This table contains the density of states near the Fermi level and density of 10 crystals of two elements. All values were obtained from calculations with rev-vdW-DF2 in VASP.

```
crystal               DOS within 0.2 eV of the Fermi level (states/eV per atom)  density (g/cm³)
PaN (rock salt)                                                           0.644             13.5
ReTe2 (CdI2 type)                                                         0.668              9.7
ThLa (CsCl type)                                                          2.166              9.3
Nb3Sb (Pm-3n)                                                             0.589              9.0
FeSe (zinc blende)                                                        0.871              6.2
Ge3C (Imm2)                                                               0.090              5.5
Al2Pd (antifluorite)                                                      0.390              5.1
LaAl (CsCl type)                                                          0.413              5.1
TiAl (CsCl type)                                                          1.164              3.9
Sc2Al (P6_3/mmc)                                                          1.256              3.1
```

The highest density of states near the Fermi level in the table belongs to ThLa, at 2.166 states/eV per atom, while the lowest is that of Ge3C, at 0.090 states/eV per atom. The density does not appear to follow the density of states near the Fermi level in any consistent way across this set of crystals.